The table below lists the band gaps of 8 crystals of space group P4/mmm, calculated with PBE in GPAW. Prior to these calculations, the geometries were relaxed using another method, r2SCAN. No calculation is needed for the mean atomic mass, which is fixed by the formula of each crystal.

| crystal | mean atomic mass (u) | band gap (eV) |
|---|---|---|
| Mg2TeS | 52.07 | 0.984 |
| Ba2SnPbO6 | 69.66 | 0.000 |
| La2HfPbO6 | 75.95 | 0.000 |
| MgZrAl2O6 | 26.55 | 1.967 |
| CsKNb2O6 | 45.38 | 1.440 |
| CsLiNb2O6 | 42.17 | 1.461 |
| InSn | 116.76 | 0.000 |
| CsSnI2Br | 117.06 | 0.330 |

Band gap and mean atomic mass run roughly against each other: the crystals with a larger band gap mostly have a lower mean atomic mass. An exception is found for CsSnI2Br and Ba2SnPbO6: CsSnI2Br has the larger band gap of the two (0.330 eV against 0.000 eV), yet its mean atomic mass is higher (117.06 u against 69.66 u). Averaged over the 3 crystals that contain tin, the band gap comes to 0.110 eV, while the other crystals give a mean of 1.170 eV.